Crystals that contain oxygen: calculated minimum direct gaps

For 13 crystals that contain oxygen, we calculated the minimum direct gaps with PBE, using Elk, and the results are collected in the table below. All structures had previously been relaxed with PBEsol, a different method from the one used for the properties. The column for mean atomic mass is derived from each formula and does not depend on the calculations.

| crystal | structure | minimum direct gap (eV) | mean atomic mass (u) |
|---|---|---|---|
| LaCuTeO | P4/nmm | 1.11 | 87 |
| TiGeO3 | cubic perovskite | 2.16 | 34 |
| InCuO2 | P6_3/mmc | 0.76 | 53 |
| HfSi2SnO8 | Immm | 2.59 | 40 |
| Sr2SnO4 | I4/mmm | 3.28 | 51 |
| CuAgO | Cmme | 0.36 | 62 |
| SrTiO3 | cubic perovskite | 2.24 | 37 |
| SiPbO3 | cubic perovskite | 3.25 | 57 |
| CaZrO3 | cubic perovskite | 3.66 | 36 |
| Si2GeSnO8 | Immm | 2.50 | 31 |
| HfTiO4 | Cmmm | 2.29 | 48 |
| Mg2SO | P4/mmm | 3.21 | 24 |
| ZrHfO4 | I-4m2 | 4.31 | 56 |

The largest minimum direct gap in the table belongs to ZrHfO4 (4.31 eV), and the smallest belongs to CuAgO (0.36 eV). Sorting the crystals by minimum direct gap brings no visible order to their mean atomic mass. SiPbO3 and Mg2SO have nearly the same minimum direct gap (3.25 eV and 3.21 eV), but their mean atomic mass differs clearly, at 57 u and 24 u.